Bulk modulus and band gap of crystals that contain indium

The following table gathers 8 crystals that contain indium, together with their bulk modulus and band gap as calculated at the PBE level in Quantum ESPRESSO.

| crystal | structure | bulk modulus (GPa) | band gap (eV) |
|---|---|---|---|
| Al3InN4 | Cmmm | 221.97 | 2.9 |
| Sc2GaInO6 | P-3m1 | 154.62 | 2.1 |
| Y2InN3 | Immm | 154.59 | 1.3 |
| ScInN2 | P-4m2 | 130.22 | 1.2 |
| In4PN3 | P-43m | 98.53 | 0.0 |
| Ga3InP4 | P-43m | 71.49 | 1.0 |
| Mg3InB | Pm-3m | 49.72 | 0.0 |
| In2SbP | P-4m2 | 45.72 | 0.0 |

Crystals with a larger band gap tend to have a higher bulk modulus as well. You can see an exception in Ga3InP4 and In4PN3: Ga3InP4 has the larger band gap of the two, 1.0 eV compared with 0.0 eV, and still its bulk modulus (71.49 GPa) is lower than that of In4PN3 (98.53 GPa). Averaged over the 3 crystals that contain phosphorus, the band gap comes to 0.3 eV, compared with 1.5 eV for the rest of the table.